Values of band gap and lattice parameter a in crystals of space group P2_1 that contain tin

Below are 8 crystals of space group P2_1 that contain tin with their band gap and lattice parameter a, each calculated with r2SCAN using VASP.

| crystal | band gap (eV) | a (Å) |
|---|---|---|
| ZrHfSn2O8 | 3.321 | 5.7961 |
| SiGeSn2O8 | 2.241 | 6.0086 |
| Ba2SnPbS4 | 1.827 | 6.1918 |
| ZrSnTeS3 | 1.608 | 6.2297 |
| Pd4Ge2SnPb | 0.000 | 6.3630 |
| Ge4SnC | 0.653 | 6.6350 |
| SiGe4Sn | 0.239 | 7.0411 |
| Ge4SnPb | 0.000 | 7.3762 |

In most pairs of crystals, the one with the larger lattice parameter a has the smaller band gap. SiGe4Sn runs against this trend. Its lattice parameter a is larger than that of Pd4Ge2SnPb (7.0411 Å against 6.3630 Å), yet its band gap is larger (0.239 eV against 0.000 eV). At 7.3762 Å, the lattice parameter a of Ge4SnPb is the largest in the table. The smallest lattice parameter a belongs to ZrHfSn2O8, with 5.7961 Å.